This entry recorded the gap between filled and empty levels and maximum atomic spin moment of 7 point defects in crystals that contain tungsten. All values were calculated at the PBE0 level with VASP 6.6.1. The crystal structures had been relaxed beforehand with PBE+D3(BJ).

| crystal | crystal structure | defect | gap between filled and empty levels (eV) | max. spin moment of an atom (μB) |
|---|---|---|---|---|
| WMoSe4 | P-6m2 | 6.25% Cl | 0.00 | 0.28 |
| W2SeS3 | Pmn2_1 | I-doped, cell of 24 atoms | 0.00 | 0.26 |
| WS2 | P6_3/mmc | Cl-doped, cell of 24 atoms | 0.00 | 0.24 |
| WMoO4 | P-6m2 | Sb-doped, cell of 24 atoms | 0.60 | 0.11 |
| WMoTe2S2 | P-6m2 | S vacancy, cell of 23 atoms | 0.59 | 0.01 |
| W2TeS3 | P3m1 | S vacancy (site 3 of 3), cell of 23 atoms | 1.08 | 0.00 |
| WSeS | P-6m2 | W vacancy (next to 6 Se), cell of 23 atoms | 0.67 | 0.00 |

The table showed a tendency for crystals of larger gap between filled and empty levels to have a smaller maximum atomic spin moment. Not every crystal followed this tendency. Sb-doped WMoO4, with a gap between filled and empty levels of 0.60 eV, had a larger gap between filled and empty levels than the S vacancy in WMoTe2S2 (0.59 eV), yet its maximum atomic spin moment of 0.11 μB was larger than the 0.01 μB of the S vacancy in WMoTe2S2.